Calculated elastic constant C11 and longitudinal speed of sound are given for 14 crystals that contain hafnium. The calculations were done with MACE-MPA-0 in MACE.

| crystal | structure | C11 (GPa) | longitudinal speed of sound (km/s) |
|---|---|---|---|
| Zr2Hf2C3N | R3m | 522.35 | 7.3 |
| HfNbCN | P4/mmm | 556.45 | 7.0 |
| Zr2HfNb2N5 | R3m | 409.55 | 6.9 |
| HfNbO4 | P4/mmm | 400.05 | 6.8 |
| Zr2Hf3N5 | I4/mmm | 427.74 | 6.3 |
| KLaHf2O6 | P4/mmm | 311.05 | 6.2 |
| BaSrHfSnO6 | P4/mmm | 283.51 | 6.1 |
| BaSrHfTaO6 | F-43m | 290.27 | 5.7 |
| BaHf2PbO6 | P4/mmm | 308.90 | 5.6 |
| HfTiPb2O6 | P4/mmm | 287.09 | 5.6 |
| Hf5Si4N | R-3m | 180.90 | 4.6 |
| ZrHfZn | I4mm | 161.09 | 4.2 |
| SrHfO2 | R3m | 116.40 | 3.8 |
| Ba2HfTe4 | I4/mmm | 75.79 | 3.3 |

In most cases, a higher longitudinal speed of sound goes with a higher elastic constant C11. Exceptions may occur. One exception is BaSrHfSnO6 compared with BaHf2PbO6: BaSrHfSnO6 has the higher longitudinal speed of sound of the two (6.1 km/s against 5.6 km/s), yet its elastic constant C11 is lower (283.51 GPa against 308.90 GPa). At the top of the range in elastic constant C11 stands HfNbCN, with 556.45 GPa. At the bottom stands Ba2HfTe4, with 75.79 GPa.